Maximum shift of a host atom and outward shift of the neighbours of point defects in crystals that contain palladium

The table lists maximum shift of a host atom and outward shift of the neighbours for 10 point defects in crystals that contain palladium, all computed with MACE-MPA-0 in MACE.

```
crystal	crystal structure	defect	max. shift of a host atom (Å)	mean outward shift of neighbours (Å)
Hf2Pd	antifluorite	Pd vacancy, cell of 23 atoms	0.12	-0.119
Pd3Pb2S2	R-3m	Pb vacancy (8-fold site), cell of 27 atoms	0.03	0.033
Zr2NiPdSn2	R3m	Sn-on-Ni antisite, cell of 24 atoms	0.25	0.200
Co2PdPtSi4	Pm	Si-on-Pd antisite, cell of 32 atoms	0.16	-0.005
Ga5Pd	I4/mcm	Pd-on-Ga antisite (9-fold site), cell of 48 atoms	0.19	-0.070
MnPd	CsCl type	Pd vacancy, cell of 31 atoms	0.06	-0.060
TiPd5Si	P4/mmm	Pd-on-Si antisite, cell of 28 atoms	0.11	0.098
LiGa2Pd	Heusler	Pd vacancy, cell of 31 atoms	0.13	-0.134
Ni2Pd	CdI2 type	Pd vacancy, cell of 26 atoms	0.06	-0.038
PdO	P4_2/mmc	O vacancy, cell of 31 atoms	0.24	-0.230
```

Sorting by the maximum shift of a host atom does not sort the outward shift of the neighbours in any clear way.